For 10 crystals of space group Pm-3m that contain nitrogen, the product of resistivity and mean free path, longitudinal speed of sound and transverse speed of sound were calculated with PBEsol, using the unnamed code. The results are gathered in the table below.

| crystal | resistivity × mean free path (×10⁻¹⁶ Ω m²) | longitudinal speed of sound (km/s) | transverse speed of sound (km/s) |
|---|---|---|---|
| La3YN | 11.9 | 3.94 | 2.236 |
| YSc3N | 8.4 | 5.28 | 2.418 |
| V3CdN | 8.3 | 6.14 | 2.619 |
| Y3CuN | 12.0 | 5.11 | 2.722 |
| La3AlN | 17.8 | 4.69 | 2.746 |
| Sc3AgN | 11.1 | 5.81 | 2.888 |
| CdNi3N | 14.0 | 5.86 | 2.899 |
| Y3CdN | 27.0 | 5.35 | 3.231 |
| Y3ZnN | 20.9 | 5.60 | 3.373 |
| Ti3CdN | 13.0 | 6.74 | 3.743 |

If we compare the product of resistivity and mean free path with the transverse speed of sound, we see a general tendency for a larger product of resistivity and mean free path to come with a higher transverse speed of sound. The tendency is not without exceptions. Compare La3YN with V3CdN: the product of resistivity and mean free path of La3YN, 11.9 ×10⁻¹⁶ Ω m², is larger than the 8.3 ×10⁻¹⁶ Ω m² of V3CdN, and yet the transverse speed of sound of La3YN, 2.236 km/s, is lower than that of V3CdN, 2.619 km/s. Of all the crystals listed, Y3CdN has the largest product of resistivity and mean free path, at 27.0 ×10⁻¹⁶ Ω m². The smallest product of resistivity and mean free path belongs to V3CdN, at 8.3 ×10⁻¹⁶ Ω m².